This brief covers 9 films that contain titanium. For each, it gives density of states near the Fermi level, surface energy and mean nearest-neighbour distance. The values come from PBE calculations run in the unnamed code.

| crystal | crystal structure | film | DOS within 0.2 eV of the Fermi level (states/eV per atom) | surface energy (J/m²) | mean nearest-neighbour distance (Å) |
|---|---|---|---|---|---|
| TiW2(100) | C2/m | 3.9 Å | 1.349 | 2.8 | 2.55 |
| ZrTiSi3Ge(100) | C2 | 4.4 Å | 0.523 | 1.4 | 2.51 |
| TiSi(100) | Pnma | 16.3 Å | 0.517 | 2.3 | 2.47 |
| TiV4Si3(101) | I4/mcm | 10.6 Å | 0.868 | 2.1 | 2.46 |
| TiNiGe2(110) | Pmn2_1 | 9.8 Å | 0.655 | 0.7 | 2.45 |
| HfTiN2(001) | Pmmn | 12.5 Å | 0.540 | 2.7 | 2.14 |
| TiTaN2(10-10) | P-3m1 | 5.1 Å | 0.689 | 1.8 | 2.06 |
| TiN(001) | rock salt | 8.5 Å | 0.535 | 1.3 | 2.04 |
| TiFeB2(100) | Pmn2_1 | 4.5 Å | 0.663 | 3.0 | 1.96 |

The largest mean nearest-neighbour distance belongs to TiW2(100), at 2.55 Å. The smallest belongs to TiFeB2(100), at 1.96 Å. The surface energy and the mean nearest-neighbour distance show no clear relation in this table.